Here we have 9 crystals of space group Pnma. Their effective electron mass, band gap and mean nearest-neighbour distance were computed with r2SCAN+rVV10, using VASP. The mean atomic mass column is not a result of the calculations but follows from the formula.

| crystal | electron mass (mₑ) | band gap (eV) | mean nearest-neighbour distance (Å) | mean atomic mass (u) |
|---|---|---|---|---|
| HgSe | 0.27 | 1.11 | 2.5081 | 140 |
| HgO | 1.11 | 1.32 | 2.0604 | 108 |
| SnI2 | 0.51 | 2.11 | 3.0043 | 124 |
| MoO3 | 1.01 | 2.25 | 1.7595 | 36 |
| SnICl | 0.48 | 2.72 | 2.7719 | 94 |
| SnBr2 | 0.74 | 2.91 | 2.8144 | 93 |
| SnCl2 | 0.79 | 3.34 | 2.6780 | 63 |
| AlGaO3 | 0.31 | 3.62 | 1.8303 | 29 |
| ZrO2 | 0.77 | 4.85 | 1.9967 | 41 |

The largest band gap in the table belongs to ZrO2 (4.85 eV), the smallest to HgSe (1.11 eV). If you compare crystals two at a time, the one with the larger band gap mostly has the lower mean atomic mass. The tendency does not hold for SnBr2 compared with MoO3. Although the band gap of SnBr2 is larger, at 2.91 eV against 2.25 eV, its mean atomic mass of 93 u is higher than the 36 u of MoO3.